Change in volume per atom, distance to the site's neighbours and density of states near the Fermi level across point defects in crystals that contain copper

Here we have 9 point defects in crystals that contain copper, and for each one the change in volume per atom, distance to the site's neighbours and density of states near the Fermi level were calculated with r2SCAN, using VASP.

```
crystal    crystal structure                      defect  change in volume (%)  mean distance to neighbours (Å)  DOS within 0.4 eV of the Fermi level (states/eV per atom)
Cu3Sn               P6_3/mmc                    16.7% Pt                   3.4                             2.75                                                       0.33
Al3Cu4Ag3               P3m1                      25% Pt                   2.1                             2.79                                                       0.28
CuS                 P6_3/mmc                    5.56% Br                   1.7                             2.55                                                       0.36
SrCuP               P6_3/mmc  Si-doped, cell of 24 atoms                   1.2                             2.37                                                       0.14
Al5CuWMo              P4/mmm  Ti-doped, cell of 32 atoms                   0.5                             2.71                                                       0.27
CuAu7                  Fm-3m  Pt-doped, cell of 32 atoms                   0.4                             2.92                                                       0.28
TiNbAl5Cu             P4/mmm  Ta-doped, cell of 32 atoms                   0.0                             2.83                                                       0.64
MgCuSn          half-Heusler  Li-doped, cell of 24 atoms                  −0.7                             2.67                                                       0.34
CuAgSn                I4/mmm                      10% Zn                  −1.7                             2.72                                                       0.31
```

If you run down the column, Cu3Sn with 16.7% Pt has the largest change in volume per atom at 3.4 %, and CuAgSn with 10% Zn has the smallest at −1.7 %. If you try to line up the changes in volume per atom against the densities of states near the Fermi level, no clear pattern comes out for these crystals.